This table covers 12 point defects in crystals that contain hafnium. For each, it gives the substitution energy and density of states near the Fermi level, calculated with PBE in VASP.

```
crystal     crystal structure                                                            defect  substitution energy (eV)  DOS within 0.4 eV of the Fermi level (states/eV per atom)
HfTiC2                   R-3m                                        Mg-doped, cell of 28 atoms                      4.39                                                       0.25
HfTa3C4                  R-3m  N-doped, +3% biaxial strain in the (111) plane, cell of 32 atoms                     −1.13                                                       0.32
ZrHfTi2N4               I-4m2                                        Bi-doped, cell of 32 atoms                      7.58                                                       0.40
Hf2W2C3                  R-3m                                         P-doped, cell of 28 atoms                      1.59                                                       0.48
Hf5Si3N              P6_3/mcm                                        Ti-doped, cell of 36 atoms                     −0.33                                                       0.39
Hf2NbN3                 P-3m1                                        Sb-doped, cell of 24 atoms                      5.84                                                       0.34
HfTiSbP                P6_3mc                                         C-doped, cell of 32 atoms                      1.41                                                       0.41
HfCdAu2Sn2                R3m                                        Sb-doped, cell of 24 atoms                      0.40                                                       0.34
Hf3NbN4                 Pm-3m                                        Mo-doped, cell of 32 atoms                      2.91                                                       0.39
ZrHf3C4                  R-3m                                        Nb-doped, cell of 32 atoms                      0.58                                                       0.16
Hf2CuSb3                P-4m2                                        Zn-doped, cell of 24 atoms                     −0.24                                                       0.53
MgHf2IN3               P4/mmm                                        Bi-doped, cell of 28 atoms                      6.48                                                       0.25
```

We find no clear link between substitution energy and density of states near the Fermi level in these crystals. The density of states near the Fermi level ranges from 0.16 states/eV per atom for Nb-doped ZrHf3C4 to 0.53 states/eV per atom for Zn-doped Hf2CuSb3. The defects are neutral, and their energies are given for exchange of atoms with the pure elements.